Calculated effective hole mass, minimum direct gap and volume per atom of crystals of space group P-3m1

Below are 8 crystals of space group P-3m1 with their effective hole mass, minimum direct gap and volume per atom. All values were calculated with rev-vdW-DF2 in CP2K.

| crystal | hole mass (mₑ) | minimum direct gap (eV) | volume per atom (Å³) |
|---|---|---|---|
| KNaCl2 | 1.4 | 4.860 | 26.3 |
| CdGe2I6 | 1.2 | 2.134 | 37.3 |
| CaMg2Sb2 | 0.2 | 1.256 | 29.1 |
| BaMg2Sb2 | 0.2 | 1.250 | 33.3 |
| ScAgSe2 | 0.3 | 1.165 | 21.8 |
| CaZn2P2 | 0.2 | 0.943 | 19.2 |
| SrZn2P2 | 0.2 | 0.788 | 20.7 |
| Pb2Bi2Se5 | 0.2 | 0.330 | 30.1 |

Broadly, the larger the effective hole mass, the larger the minimum direct gap, though the rule is not strict. ScAgSe2 goes against this: its effective hole mass is larger than that of CaMg2Sb2 (0.3 mₑ against 0.2 mₑ), yet its minimum direct gap is smaller (1.165 eV against 1.256 eV). KNaCl2 has the largest minimum direct gap in the table, at 4.860 eV, and Pb2Bi2Se5 the smallest, at 0.330 eV.